# Calculated formation energy and mean nearest-neighbour distance of crystals of space group P6_3/mmc

The formation energy and mean nearest-neighbour distance of 16 crystals of space group P6_3/mmc in this table come from PET-OMAD-S calculations in UPET. The mean atomic mass follows directly from the composition and was not calculated.

| crystal | mean atomic mass (u) | formation energy (eV/atom) | mean nearest-neighbour distance (Å) |
|---|---|---|---|
| GaInTe3 | 113 | -0.0788 | 2.8029 |
| MgSn3 | 95 | -0.0696 | 3.2309 |
| GaCu3 | 65 | -0.1258 | 2.5582 |
| Hf3B2 | 111 | -0.2994 | 2.3261 |
| Al3In | 49 | 0.1471 | 2.8885 |
| LiGaSb | 66 | -0.2360 | 2.8589 |
| Ba3AgN | 107 | -0.3036 | 2.8915 |
| K5AuP2 | 57 | -0.3763 | 2.9008 |
| ScN | 29 | -1.9654 | 2.1310 |
| CaLiSn | 55 | -0.4587 | 3.0861 |
| Hf3Si2 | 118 | -0.1663 | 2.5814 |
| YAl3C3 | 29 | -0.3281 | 2.0954 |
| MgZn | 45 | -0.0798 | 2.7398 |
| BaSn3 | 123 | -0.5216 | 3.1828 |
| InTlS2 | 96 | -0.5517 | 2.7652 |
| Hf2CS | 100 | -1.4494 | 2.3640 |

The mean nearest-neighbour distance is largest for MgSn3, at 3.2309 Å, and smallest for YAl3C3, at 2.0954 Å. Here the mean nearest-neighbour distance says little about the mean atomic mass. For Al3In and Ba3AgN the mean nearest-neighbour distance is close, 2.8885 Å and 2.8915 Å, while the mean atomic mass is clearly apart, 49 u and 107 u.